# Table of electron affinity, ionisation energy and band gap for films that contain tellurium

Calculations with r2SCAN in VASP give the electron affinity, ionisation energy and band gap of the 7 films that contain tellurium shown in the table. Structural relaxation was carried out separately, with PBEsol, prior to these calculations.

```
crystal          crystal structure    film  electron affinity (eV)  ionisation energy (eV)  band gap (eV)
IrSbTe(010)                 Pca2_1  12.8 Å                   4.515                   5.065          0.550
CdHg2Te3(010)                 Imm2  20.8 Å                   4.566                   5.211          0.645
CdCu2SiTe4(100)              I-42m  15.2 Å                   4.666                   5.420          0.754
PbTe(001)                rock salt   9.6 Å                   3.571                   4.597          1.026
SnPbTeS(11-20)                 R3m   8.6 Å                   3.584                   4.635          1.050
HfTeO(11-20)                  P3m1   5.3 Å                   4.162                   5.480          1.318
Zn4TeS3(11-20)                P3m1   9.8 Å                   3.294                   5.497          2.203
```

In general, the larger the band gap, the smaller the electron affinity, although the trend is not strict. An exception: CdCu2SiTe4(100) has a larger band gap than IrSbTe(010) (0.754 eV and 0.550 eV), but the electron affinity of CdCu2SiTe4(100), 4.666 eV, is larger than that of IrSbTe(010), 4.515 eV. The largest band gap in the table belongs to Zn4TeS3(11-20), with 2.203 eV. The smallest belongs to IrSbTe(010), with 0.550 eV.